## Volume per atom, Fermi velocity and lattice parameter c in a set of crystals with the wurtzite structure

This table holds calculated volume per atom, Fermi velocity and lattice parameter c for 7 crystals with the wurtzite structure. The method was rev-vdW-DF2, run in CP2K 2026.2. Bear in mind that the mean atomic mass is not a computed value. The formula fixes it.

| crystal | volume per atom (Å³) | mean Fermi velocity (×10⁵ m/s) | mean atomic mass (u) | c (Å) |
|---|---|---|---|---|
| GePb | 33.379 | 4.09 | 139.91 | 7.49 |
| WAs | 17.438 | 3.31 | 129.38 | 8.91 |
| TaAs | 18.670 | 4.23 | 127.94 | 9.39 |
| WP | 16.325 | 4.37 | 107.41 | 8.17 |
| WN | 11.704 | 4.01 | 98.92 | 6.43 |
| WC | 12.495 | 3.42 | 97.93 | 5.99 |
| HfN | 14.589 | 4.15 | 96.25 | 5.62 |

The volume per atom ranges from 11.704 Å³ for WN to 33.379 Å³ for GePb. Compare the mean atomic mass with the volume per atom. In most cases the crystal whose mean atomic mass is higher also has the larger volume per atom. Compare WN and HfN. WN has the higher mean atomic mass, 98.92 u against 96.25 u. But its volume per atom, 11.704 Å³, is smaller than the 14.589 Å³ of HfN. For the 4 crystals that contain tungsten, the volume per atom averages 14.490 Å³. For all the others it averages 22.213 Å³.